**Exercise: comparing mean nearest-neighbour distance, density and formation energy across crystals that contain indium**

The table below lists the mean nearest-neighbour distance, density and formation energy of 12 crystals that contain indium, all calculated with PBE in VASP.

| crystal | structure | mean nearest-neighbour distance (Å) | density (g/cm³) | formation energy (eV/atom) |
|---|---|---|---|---|
| In2AuSn2 | C2/c | 2.89 | 8.474 | -0.10 |
| LuInO3 | C2/m | 2.13 | 8.069 | -2.56 |
| GaIn2BiO6 | R3 | 2.10 | 7.522 | -1.47 |
| Y2InN3 | C2/m | 2.41 | 6.518 | -1.05 |
| Ga3In3TeSe5 | Pm | 2.85 | 6.014 | -0.36 |
| Ga2InBiAs2 | P3m1 | 2.61 | 5.889 | -0.11 |
| Sc2Al2GaInN6 | C2 | 2.11 | 5.407 | -0.87 |
| AlInSe3 | R-3c | 2.58 | 5.334 | -0.51 |
| In2Ag2Se3S | C2 | 2.58 | 5.306 | -0.42 |
| In6As5P | P3m1 | 2.65 | 5.204 | -0.23 |
| In5SbAs2P2 | I-4m2 | 2.66 | 5.094 | -0.19 |
| Ga4InAs4P | Cm | 2.47 | 4.973 | -0.32 |

Reading down the formation energy column, In2AuSn2 has the highest value at -0.10 eV/atom, and LuInO3 has the lowest at -2.56 eV/atom. As a rule, formation energy and mean nearest-neighbour distance move together in this table. A higher formation energy tends to come with a larger mean nearest-neighbour distance, though not in every case.

An exception appears with Ga2InBiAs2 and Ga3In3TeSe5. Although Ga2InBiAs2 has the higher formation energy (-0.11 eV/atom against -0.36 eV/atom), its mean nearest-neighbour distance of 2.61 Å is smaller than the 2.85 Å of Ga3In3TeSe5. If we pick out the 4 crystals that contain arsenic, their mean formation energy is -0.21 eV/atom, compared with -0.92 eV/atom for the remaining ones.